**Effective hole mass, effective electron mass and minimum direct gap in crystals that contain magnesium**

The following table contains the effective hole mass, effective electron mass and minimum direct gap of 12 crystals that contain magnesium. None of the values are measured. They were obtained from calculations with PBE+D3(BJ) in SIESTA.

| crystal | hole mass (mₑ) | electron mass (mₑ) | minimum direct gap (eV) |
|---|---|---|---|
| CaMg2Bi2 (P-3m1) | 0.11 | 0.046 | 0.611 |
| Mg4CdTe5 (R3m) | 0.40 | 0.153 | 1.851 |
| MgZn3TeS3 (P3m1) | 0.30 | 0.168 | 0.454 |
| Mg7Se6S (Imm2) | 0.83 | 0.201 | 2.747 |
| MgZn3O4 (P-43m) | 0.63 | 0.213 | 1.442 |
| MgZn2O3 (I-4m2) | 0.71 | 0.229 | 1.587 |
| MgZnO2 (P4/mmm) | 0.75 | 0.234 | 2.821 |
| MgS (wurtzite) | 0.67 | 0.259 | 3.515 |
| Mg2ZnO3 (P-3m1) | 1.11 | 0.302 | 3.233 |
| MgGeN2 (R-3m) | 0.70 | 0.380 | 2.574 |
| Mg2GeH2O5 (Imm2) | 5.69 | 0.441 | 3.643 |
| Mg2SiH2O5 (Imm2) | 5.90 | 0.454 | 4.615 |

Crystals with a larger minimum direct gap tend to have a larger effective electron mass as well, although the relation is not strict. A case that does not fit is that of Mg4CdTe5 and MgZn3O4. The minimum direct gap is 1.851 eV for Mg4CdTe5 and 1.442 eV for MgZn3O4, and the effective electron mass is 0.153 mₑ and 0.213 mₑ, so the crystal with the larger minimum direct gap here has the smaller effective electron mass.